Comparing minimum optical phonon frequency and elastic constant C44 in crystals with the Heusler structure

Each row is one of 10 crystals with the Heusler structure, with its minimum optical phonon frequency and elastic constant C44 as calculated with PBEsol in Quantum ESPRESSO 7.5.

```
crystal  min. optical phonon at Γ (cm⁻¹)  C44 (GPa)
LiAl2Ir                            210.2     112.24
YAu2Sn                              73.8      39.04
Ca2AgSb                             64.7      28.53
ScPd2Sn                             80.8      68.22
YInAg2                              92.1      47.41
LiIn2Rh                            141.4      72.48
CuPd2Sn                            127.8      79.54
LiPd2Pb                            104.9      44.55
Cs2HgSe                             38.4      12.86
RuWSi2                             115.7      57.15
```

Of all the crystals here, LiAl2Ir gives the highest minimum optical phonon frequency, 210.2 cm⁻¹, and Cs2HgSe the lowest minimum optical phonon frequency, 38.4 cm⁻¹. There's a trend here: go to a higher elastic constant C44 and the minimum optical phonon frequency tends to be higher too. One exception is ScPd2Sn against LiPd2Pb: ScPd2Sn has the higher elastic constant C44 (68.22 GPa against 44.55 GPa), yet its minimum optical phonon frequency is lower, 80.8 cm⁻¹ against 104.9 cm⁻¹. If we take just the 3 crystals that contain lithium, their minimum optical phonon frequency averages 152.2 cm⁻¹, against 84.8 cm⁻¹ for the other crystals.